**Computed minimum direct gaps of crystals that contain lead**

The table lists the minimum direct gaps of 15 crystals that contain lead, calculated with mBJ in VASP 6.6.1. The crystal structures had been relaxed with PBEsol before these calculations. The column for mean atomic mass followed from the composition alone and did not depend on the calculations.

```
crystal             minimum direct gap (eV)  mean atomic mass (u)
SrZr3Pb2O9 (Amm2)                      4.44                  61.3
Pb4Se3S (R-3m)                         0.87                 137.2
HgPbSeS (R3m)                          1.32                 129.7
SrTi2PbO6 (I4mm)                       2.90                  48.7
HfTi2Pb3O9 (Cmmm)                      2.87                  69.3
NbPb2BiO6 (Pmm2)                       2.56                  81.2
SnPb2Se3 (I4/mmm)                      0.30                 128.3
Si3Pb3N8 (R3)                          1.08                  58.4
Pb2TeSe (P-4m2)                        1.36                 155.2
SrTi2PbO6 (P4/mmm)                     2.16                  48.7
Sr2TiPbO6 (I4/m)                       2.65                  52.6
Pb4Te3Se (Pm-3m)                       0.42                 161.3
Pb2O3 (P2_1/c)                         1.74                  92.5
CaTi2PbO6 (Pmm2)                       3.19                  43.9
Pb2TeSe (Pmc2_1)                       0.68                 155.2
```

The calculations placed SrZr3Pb2O9 at the top of the range in minimum direct gap, with 4.44 eV, and SnPb2Se3 at the bottom, with 0.30 eV. The data showed a general tendency for the minimum direct gap to be smaller where the mean atomic mass was higher. The tendency did not hold for SrZr3Pb2O9 compared with SrTi2PbO6 (P4/mmm): with a higher mean atomic mass (61.3 u against 48.7 u), SrZr3Pb2O9 had a larger minimum direct gap, 4.44 eV against 2.16 eV. The 8 crystals that contain oxygen had a mean minimum direct gap of 2.81 eV, compared with 0.86 eV for the others.